### Elastic constant C11, maximum zone-centre phonon frequency without LO shift, transverse speed of sound and Poisson's ratio for a set of crystals of space group R-3m

The table lists elastic constant C11, maximum zone-centre phonon frequency without LO shift, transverse speed of sound and Poisson's ratio for 17 crystals of space group R-3m, calculated with SevenNet-0 in SevenNet.

| crystal | C11 (GPa) | max. phonon at Γ, no LO shift (cm⁻¹) | transverse speed of sound (km/s) | Poisson's ratio |
|---|---|---|---|---|
| ZrAlC2 | 421.8 | 755.88 | 4.573 | 0.2606 |
| MgGeN2 | 353.2 | 656.63 | 4.231 | 0.2846 |
| Al4AsP3 | 188.5 | 351.64 | 4.110 | 0.2829 |
| Ge3Sn3N8 | 299.0 | 737.51 | 3.468 | 0.2949 |
| HfCrC2 | 305.6 | 704.47 | 3.301 | 0.2583 |
| Ta4NbC5 | 471.3 | 610.55 | 3.164 | 0.3167 |
| Nb2SiC | 261.4 | 570.50 | 3.069 | 0.3585 |
| Hf4WC5 | 433.2 | 648.23 | 3.049 | 0.3026 |
| Zr2SeN | 223.4 | 363.22 | 2.970 | 0.3239 |
| Hf5CN4 | 403.3 | 539.00 | 2.779 | 0.3280 |
| In4C3 | 206.7 | 565.00 | 2.676 | 0.3323 |
| MnFeCo3Ni3 | 213.7 | 255.86 | 2.317 | 0.3385 |
| SrPbF4 | 98.5 | 288.35 | 2.155 | 0.3059 |
| Co3Sn2Te2 | 167.6 | 310.47 | 2.142 | 0.3499 |
| Ti3Mo2 | 209.1 | 175.60 | 2.084 | 0.4178 |
| CoNi4Si10 | 183.7 | 353.09 | 2.054 | 0.4355 |
| In2Pd3Ge | 144.5 | 223.62 | 1.257 | 0.4398 |

The highest maximum zone-centre phonon frequency without LO shift in the table belongs to ZrAlC2 (755.88 cm⁻¹), the lowest to Ti3Mo2 (175.60 cm⁻¹). The data show a tendency for maximum zone-centre phonon frequency without LO shift to increase with transverse speed of sound: entries with a higher transverse speed of sound mostly have a higher maximum zone-centre phonon frequency without LO shift.

Compared with Hf4WC5, Al4AsP3 has a higher transverse speed of sound (4.110 km/s against 3.049 km/s) but a lower maximum zone-centre phonon frequency without LO shift (351.64 cm⁻¹ against 648.23 cm⁻¹), contrary to the tendency. Likewise, MnFeCo3Ni3 has a higher transverse speed of sound than CoNi4Si10 (2.317 km/s against 2.054 km/s) and yet a maximum zone-centre phonon frequency without LO shift that is lower (255.86 cm⁻¹ against 353.09 cm⁻¹). Separating the 7 crystals that contain carbon from the others gives mean maximum zone-centre phonon frequencies without LO shift of 627.66 cm⁻¹ and 371.60 cm⁻¹, respectively.